## Worked example: bulk modulus, mean nearest-neighbour distance, maximum zone-centre phonon frequency without LO shift and density of crystals that contain gold

We start from a table of 8 crystals that contain gold. For each one it gives the bulk modulus, mean nearest-neighbour distance, maximum zone-centre phonon frequency without LO shift and density, as calculated with PET-OMat-S in UPET 0.3.1.

```
crystal	structure	bulk modulus (GPa)	mean nearest-neighbour distance (Å)	max. phonon at Γ, no LO shift (cm⁻¹)	density (g/cm³)
AuPO2	R-3m	112.09	2.0942	500	8.1
HfAu2S3	Cc	5.81	2.3412	400	6.3
Co5Ag6Au	P3m1	117.87	2.6356	257	10.4
Cu3AuSn4	C2/m	76.23	2.6420	211	8.7
Zn4AuPd2Pt	Pmmm	141.29	2.6941	199	12.1
CuAuBiSb	P3m1	74.00	2.7400	178	10.6
Au3Pt4	R3m	188.83	2.8228	172	19.7
AuPt3	Cu3Au type	204.42	2.8362	170	20.1
```

The ranking by maximum zone-centre phonon frequency without LO shift and the ranking by mean nearest-neighbour distance are exact reverses of each other. Splitting the table helps: the 3 crystals that contain platinum average 180 cm⁻¹ in maximum zone-centre phonon frequency without LO shift, while the others average 309 cm⁻¹.